**Calculated elastic constant C13, bulk modulus, shear modulus and formation energy of crystals of space group P3m1 that contain carbon**

For 11 crystals of space group P3m1 that contain carbon, the elastic constant C13, bulk modulus, shear modulus and formation energy were calculated with SevenNet-0 in SevenNet 0.13.0. The results follow.

```
crystal     C13 (GPa)  bulk modulus (GPa)  shear modulus (GPa)  formation energy (eV/atom)
Zr4Hf2P5C       112.6               140.2                   66                      -1.283
TaNb3CN3        202.9               218.8                   26                      -0.569
Zr2Cr2SiC3      178.0               216.9                   84                      -0.382
HfSi5C6         113.8               206.7                   80                      -0.225
HfSi3C4         130.9               206.5                   69                      -0.216
HfSi2C3         118.5               195.9                   57                      -0.202
ZrSi3C4         128.5               199.2                   63                      -0.168
Si5SnC6         105.8               185.7                  103                      -0.007
Si4GeSnC4       101.1               146.4                   61                       0.221
Si3Sn2C5         94.4               181.8                   96                       0.298
GeSn6C5          77.5               115.8                   45                       0.714
```

Of all entries, GeSn6C5 has the highest formation energy, at 0.714 eV/atom. Zr4Hf2P5C has the lowest, at -1.283 eV/atom. Crystals with a higher elastic constant C13 tend to have a lower formation energy. HfSi3C4 and Zr4Hf2P5C depart from this. HfSi3C4 has the higher elastic constant C13 (130.9 GPa against 112.6 GPa), yet its formation energy is higher (-0.216 eV/atom against -1.283 eV/atom). With almost equal elastic constants C13, 112.6 GPa for Zr4Hf2P5C and 113.8 GPa for HfSi5C6, the two crystals still differ markedly in formation energy: -1.283 eV/atom against -0.225 eV/atom. Dividing the table by whether the crystals contain tin gives 4 crystals with a mean formation energy of 0.306 eV/atom and a remainder with a mean of -0.435 eV/atom.

Calculations of this kind do not show whether all of these crystals can be made. Some exist only on paper.